### Band gaps of crystals that contain aluminium

Calculations with HISS, run in the unnamed code, supply the band gaps of the 15 crystals that contain aluminium in the table. The crystal structures rest on a relaxation with HSE06, carried out before the present calculations. The formula alone determines the mean atomic mass, so this column is not a calculated result.

```
crystal             structure  mean atomic mass (u)  band gap (eV)
Ba2ScAl3O8                 P3                  37.8          6.078
Ba2Al3FeO8                 P3                  38.5          5.788
Ba2Al3GaO8                 P3                  39.5          6.260
AlAgO2               P6_3/mmc                  41.7          3.662
Ba2Al3InO8                 P3                  42.7          5.410
LaAlO3       cubic perovskite                  42.8          5.646
AlGa4P4N                  R3m                  44.4          1.377
La3LuAl4O12             Im-3m                  44.6          5.610
LaLuAl2O6              P4/mmm                  46.4          5.517
LuAlO3       cubic perovskite                  50.0          5.496
Al2Ga3SbP4                R3m                  50.9          0.871
Al3AgP2Te2              P-4m2                  63.2          1.487
Al3AgAsPTe2        I2_12_12_1                  68.7          1.610
SrAlGaSe4              P4/nbm                  71.5          3.153
AlAgHg2S4               I-42m                  83.0          2.039
```

The table shows a tendency for the mean atomic mass to decrease as the band gap increases. La3LuAl4O12 and AlAgO2 run against this trend: La3LuAl4O12 has the larger band gap (5.610 eV against 3.662 eV), yet its mean atomic mass is higher, 44.6 u against 41.7 u.

The comparison of SrAlGaSe4 with AlGa4P4N gives a further counterexample. Here SrAlGaSe4 has the larger band gap (3.153 eV against 1.377 eV), and its mean atomic mass nonetheless is higher (71.5 u against 44.4 u). At the top of the range in band gap stands Ba2Al3GaO8 with 6.260 eV. At the bottom stands Al2Ga3SbP4 with 0.871 eV.